# Crystals of space group Pm that contain tellurium: formation energies

For 6 crystals of space group Pm that contain tellurium we have calculated the formation energies with PBE+D3(BJ), using SIESTA, and the results are collected in the following table. The mean atomic mass needs no calculation of this kind, since the formula determines it.

| crystal | mean atomic mass (u) | formation energy (eV/atom) |
|---|---|---|
| Mg2Zn2Te3Se | 80 | -0.5648 |
| Mg2ZnHgTe3Se | 97 | -0.5294 |
| Mg2Hg2Te3Se | 114 | -0.5037 |
| Ga4Te2SeS | 81 | -0.4697 |
| InSb3Te3Se3 | 110 | -0.2451 |
| BiSb3Te6 | 134 | -0.1542 |

Of all the crystals in the table, BiSb3Te6 has the highest formation energy, -0.1542 eV/atom, and Mg2Zn2Te3Se the lowest, -0.5648 eV/atom. Crystals with a higher formation energy tend to have a higher mean atomic mass as well, though the rule is not without exceptions. Ga4Te2SeS is an exception: its formation energy is higher than that of Mg2ZnHgTe3Se (-0.4697 eV/atom against -0.5294 eV/atom), yet its mean atomic mass is lower, 81 u against 97 u.